A comparison of Fermi velocity, density of states near the Fermi level, mean nearest-neighbour distance and density across crystals of two elements

Calculations with revPBE, performed in GPAW, provide the Fermi velocity, density of states near the Fermi level, mean nearest-neighbour distance and density of the 9 crystals of two elements gathered in the following table.

```
crystal,structure,mean Fermi velocity (×10⁵ m/s),DOS within 0.2 eV of the Fermi level (states/eV per atom),mean nearest-neighbour distance (Å),density (g/cm³)
Pt2Si,I4/mmm,10.429,0.258,2.503,14.43
Mg3In,Cu3Au type,10.408,0.415,3.208,3.34
AlPd,CsCl type,9.810,0.325,2.679,7.48
LiAl,Fd-3m,5.432,0.182,2.777,1.71
BaSi2,CdI2 type,5.423,0.323,2.761,4.07
VAl,WC type,3.470,0.713,2.738,4.37
TiPd,CsCl type,3.446,1.610,2.767,7.85
TiSe,NiAs type,2.522,0.667,2.622,6.00
VAl2,P6/mmm,2.285,0.978,2.592,3.85
```

At one end of the range stands Pt2Si, with a Fermi velocity of 10.429 ×10⁵ m/s, and at the other VAl2, with 2.285 ×10⁵ m/s. On the whole, the Fermi velocity is lower where the density of states near the Fermi level is higher, although the trend is not strict. Among the departures from this tendency is Mg3In. Its density of states near the Fermi level of 0.415 states/eV per atom exceeds the 0.182 states/eV per atom of LiAl, whereas its Fermi velocity (10.408 ×10⁵ m/s) is higher than the 5.432 ×10⁵ m/s found for LiAl. The crystals AlPd and BaSi2 have nearly the same density of states near the Fermi level, 0.325 states/eV per atom and 0.323 states/eV per atom, yet their Fermi velocities differ clearly, at 9.810 ×10⁵ m/s and 5.423 ×10⁵ m/s.